Results for crystals that contain platinum: bulk modulus, density, maximum zone-centre phonon frequency without LO shift and formation energy

This memo covers 11 crystals that contain platinum. For each, bulk modulus, density, maximum zone-centre phonon frequency without LO shift and formation energy were calculated with PET-OMat-S, using UPET.

```
crystal,bulk modulus (GPa),density (g/cm³),"max. phonon at Γ, no LO shift (cm⁻¹)",formation energy (eV/atom)
NiPtRu2 (P3m1),248.98,13.9,270.2,0.0318
TiPt2Mo5 (P-4m2),232.89,12.1,311.7,-0.2413
FeNiPt2 (Pmmm),192.30,15.9,243.0,-0.2006
Al6NiPtRh4 (P4/mmm),181.95,8.5,383.6,-0.9731
CoNiPtSi6 (Imm2),163.30,6.3,402.1,-0.4273
Mn4CoNi2Pt (P4mm),159.75,9.5,275.0,-0.1329
Zn2NiPt (Pmmm),157.60,11.9,219.6,-0.4045
V2NiPtSi4 (Pm),157.18,7.0,424.7,-0.3944
MgTaPt2 (P4/mmm),153.36,15.3,289.1,-0.7447
Al2GaPd2Pt (Cmmm),150.98,9.9,287.5,-0.7660
Co2PtRuSi8 (R3m),150.07,6.2,367.1,-0.4085
```

The density of FeNiPt2 is the highest in the set (15.9 g/cm³). The density of Co2PtRuSi8 is the lowest (6.2 g/cm³). In most cases, a higher density goes with a lower maximum zone-centre phonon frequency without LO shift. TiPt2Mo5 and Mn4CoNi2Pt do not fit. With 12.1 g/cm³ against 9.5 g/cm³, TiPt2Mo5 has the higher density. Its maximum zone-centre phonon frequency without LO shift, 311.7 cm⁻¹, is nonetheless higher than that of Mn4CoNi2Pt, 275.0 cm⁻¹. The 3 crystals that contain silicon have a mean density of 6.5 g/cm³. The others average 12.1 g/cm³.